This section collects bulk modulus and Young's modulus for 16 crystals of space group Amm2. The values are results of PBEsol calculations carried out with GPAW.

```
crystal      bulk modulus (GPa)  Young's modulus (GPa)
TaNbB2                   291.42                  531.5
Mo2SiGe3                 190.14                  369.3
B4BiP3                   139.37                  268.7
Y2Al2SiGe                 91.73                  156.4
Si7Ge                     90.77                  147.4
ScNbPb2O6                107.16                  127.0
Al4As3P                   75.75                  103.8
Si5Ge3                    77.19                  101.8
Al3BSb2As2                66.70                   95.5
Al2In2As3P                67.41                   86.8
Al2In2BiP3                62.99                   77.4
Al3InSb2As2               57.34                   77.2
Zn3CdO4                  120.33                   74.5
Mg2Cd2SeS3                57.16                   46.4
ZnCd3Te3S                 43.97                   41.6
Sc2AlGaAs4                63.32                   19.2
```

When the crystals are compared pairwise, the one with the higher bulk modulus mostly has the higher Young's modulus too. An exception is found in Zn3CdO4 and Al4As3P. The bulk modulus is 120.33 GPa for Zn3CdO4 and 75.75 GPa for Al4As3P, so Zn3CdO4 has the higher bulk modulus, while its Young's modulus, 74.5 GPa, is lower than that of Al4As3P, 103.8 GPa. If the table is split into the 3 crystals that contain boron and the remainder, the mean bulk modulus is 165.83 GPa in the first group and 85.02 GPa in the second. The bulk modulus ranges from 43.97 GPa for ZnCd3Te3S to 291.42 GPa for TaNbB2.

The results here do not indicate whether every crystal listed can be made. Several may exist only on paper.